**Crystals that contain manganese compared by degree of spin polarisation near the Fermi level and net spin moment per atom**

Below are 11 crystals that contain manganese with their degree of spin polarisation near the Fermi level and net spin moment per atom, as calculated using GPAW with WC. All geometries come from an earlier relaxation with PBEsol.

| crystal | degree of spin polarisation (%) | net moment per atom (μB) |
|---|---|---|
| Mn4AlGaB4 (Cmmm) | 21.6 | 0.111 |
| VMnP2 (P-3m1) | 10.9 | 0.291 |
| VMnAsP (P3m1) | 0.3 | 0.389 |
| Cs2NaMnF6 (Fm-3m) | 100.0 | 0.400 |
| NbMnP2 (P-3m1) | 4.3 | 0.416 |
| MnSi (P2_13) | 35.7 | 0.457 |
| Mn4FeNiB4 (C2/m) | 11.7 | 0.646 |
| Mn3In2Re3C2 (Pmmm) | 0.2 | 0.683 |
| MnFePd3Pt3 (P2/m) | 1.1 | 1.066 |
| MnFeNi3Pd3 (P-4m2) | 38.3 | 1.186 |
| CaMnPb (P4/nmm) | 32.3 | 1.274 |

There is no evident trend linking degree of spin polarisation near the Fermi level to net spin moment per atom in the data below. Degree of spin polarisation near the Fermi level ranges from 0.2 % for Mn3In2Re3C2 up to 100.0 % for Cs2NaMnF6.